# Formation energy and Poisson's ratio in a set of crystals of space group P2/m

The table covers 10 crystals of space group P2/m. Its columns give the formation energy and Poisson's ratio, computed with PBE+D3(BJ) in VASP 6.6.1.

| crystal | formation energy (eV/atom) | Poisson's ratio |
|---|---|---|
| Sb4Se3S3 | -0.29 | 0.23 |
| MgZnH4O4 | -1.49 | 0.23 |
| Mg2Br3Cl | -1.80 | 0.25 |
| HfPtSe4 | -0.76 | 0.26 |
| GeSeS | -0.24 | 0.26 |
| MgZnCl4 | -1.59 | 0.28 |
| ZrPtSn2Se8 | -0.55 | 0.29 |
| ScAgI4 | -1.16 | 0.30 |
| AgSbBr4 | -0.69 | 0.32 |
| ScAgBr4 | -1.43 | 0.32 |

The highest formation energy belongs to GeSeS, with -0.24 eV/atom. The lowest formation energy belongs to Mg2Br3Cl, with -1.80 eV/atom. These crystals show no clear relation between Poisson's ratio and formation energy. 4 crystals in the table contain selenium. Their mean formation energy is -0.46 eV/atom. The rest average -1.36 eV/atom.